### Calculated density of states near the Fermi level and work function for films with (001) faces

Here you will find 9 films with (001) faces together with their density of states near the Fermi level and work function. Every value comes from an LDA calculation run in VASP. The geometries going into these calculations come from a prior relaxation with PBEsol.

```
crystal       crystal structure                     film  DOS within 0.2 eV of the Fermi level (states/eV per atom)  work function (eV)
V(001)                      bcc                    7.4 Å                                                        1.1                4.01
Fe(001)                     fcc                    3.4 Å                                                        1.1                5.07
Al2Cu(001)                 P2/m                    6.5 Å                                                        0.4                4.52
Pt2SiGe(001)             P2_1/c                   11.0 Å                                                        0.4                5.14
WMo2(001)                I4/mmm                   14.1 Å                                                        0.8                4.20
TiC(001)              rock salt                    8.6 Å                                                        0.2                4.78
WO2(001)                 rutile                    9.3 Å                                                        0.3                3.76
MnSi(001)                 P2_13                   11.2 Å                                                        0.8                4.58
Al2Cu3(001)                   –  10 Å, Al at the surface                                                        0.3                4.67
```

Knowing the density of states near the Fermi level of a crystal here tells you little about its work function. The largest work function in this set belongs to Pt2SiGe(001) (5.14 eV). The smallest belongs to WO2(001) (3.76 eV).